## Minimum direct gaps computed for crystals that contain carbon

For 8 crystals that contain carbon, the table reports the minimum direct gaps, computed at the PBE0 level in VASP. The crystal structures were relaxed beforehand with HSE06+D3. The column of mean atomic mass is computed from composition, not from the calculations.

```
crystal  structure  mean atomic mass (u)  minimum direct gap (eV)
Te2C          Pnma                 89.07                    2.436
Se2C          Pnma                 56.65                    4.104
CS2           Pnma                 25.38                    5.044
TeH4CN2       Pnma                 21.46                    4.393
H4SeCN2     Pmc2_1                 15.38                    4.767
CO2           Pnma                 14.67                    9.201
H4CSN2      Pmc2_1                  9.51                    5.349
H4CN2O        Pnma                  7.51                    7.642
```

Values of the minimum direct gap lie between 2.436 eV, for Te2C, and 9.201 eV, for CO2. Across the table, the minimum direct gap mostly falls as the mean atomic mass rises, though not in every case. The tendency does not hold for CS2 and TeH4CN2. Although the mean atomic mass of CS2 is higher (25.38 u compared with 21.46 u), its minimum direct gap, 5.044 eV, is larger than that of TeH4CN2, 4.393 eV.